This table lists the density of states near the Fermi level and substitution energy of 10 point defects in crystals that contain gallium, calculated with LDA in CP2K 2026.2.

| crystal | crystal structure | defect | DOS within 0.4 eV of the Fermi level (states/eV per atom) | substitution energy (eV) |
|---|---|---|---|---|
| AlGaPN | Pmm2 | Sn-doped, cell of 32 atoms | 0.07 | 1.292 |
| GaTe | P6_3/mmc | Ge-doped, cell of 32 atoms | 0.10 | 1.138 |
| GaInSbP | P3m1 | Pb-doped, cell of 36 atoms | 0.21 | 0.835 |
| Ga2InBi2Sb | P3m1 | Ge-doped, cell of 24 atoms | 0.14 | 0.728 |
| GaIn2SbAs2 | P3m1 | Hg-doped, cell of 24 atoms | 0.14 | 0.663 |
| AlGaBiAs | R3m | Cd-doped, cell of 28 atoms | 0.12 | 0.589 |
| Ga2InSb2As | P3m1 | Sn-doped, cell of 24 atoms | 0.12 | 0.443 |
| Ga3Sb2As | P3m1 | Mg-doped, cell of 24 atoms | 0.14 | −0.181 |
| Ga3As2N | P3m1 | Se-doped, cell of 24 atoms | 0.10 | −0.392 |
| Al3Ga4BAs4N4 | P3m1 | Se-doped, cell of 32 atoms | 0.10 | −0.790 |

The density of states near the Fermi level does not follow the substitution energy in any evident way within this set. Each defect is neutral. The reference for its energy is the exchange of atoms with the pure elements.